Computed maximum atomic spin moment and work function across films that contain nickel

For 13 films that contain nickel, I calculated maximum atomic spin moment and work function with vdW-DF-C09 in SIESTA, and the table collects them. Structures came from an earlier relaxation with PBEsol.

| crystal | crystal structure | film | max. spin moment of an atom (μB) | work function (eV) |
|---|---|---|---|---|
| Mn2NiPd(110) | P4/mmm | 8.1 Å | 3.9 | 4.401 |
| MnGaNi2(100) | I4/mmm | 7.5 Å | 3.9 | 4.349 |
| Al5Fe2Ni7(110) | – | 14 Å, Fe at the surface | 3.0 | 4.515 |
| FeNi(001) | C2/m | 4.3 Å | 2.9 | 3.972 |
| FeNi3(111) | Cu3Au type | 8.1 Å | 2.8 | 5.078 |
| Co3Ni2Ir(10-10) | P-3m1 | 8.8 Å | 1.9 | 4.716 |
| Ni3Pd2Pt(100) | – | 13 Å, Pt at the surface | 0.9 | 5.368 |
| NiPd(100) | – | 13 Å, Pd at the surface | 0.9 | 5.111 |
| Ni3AuPd2(100) | – | 13 Å, Au at the surface | 0.8 | 5.181 |
| Ni3CuPd2(100) | – | 13 Å, Cu at the surface | 0.8 | 4.791 |
| NiPt(110) | P4/mmm | 11.4 Å | 0.7 | 5.184 |
| NiAu(001) | C2/m | 4.3 Å | 0.6 | 5.161 |
| NiCu(100) | C2/m | 4.0 Å | 0.4 | 5.169 |

There is a tendency for maximum atomic spin moment and work function to move in opposite directions: where the maximum atomic spin moment is larger, the work function is usually smaller. Not every crystal follows the trend. For Ni3Pd2Pt(100) the maximum atomic spin moment is 0.9 μB, larger than the 0.6 μB of NiAu(001), and still its work function (5.368 eV) is larger than that of NiAu(001) (5.161 eV). The 3 crystals that contain iron have a mean maximum atomic spin moment of 2.9 μB, the others one of 1.5 μB.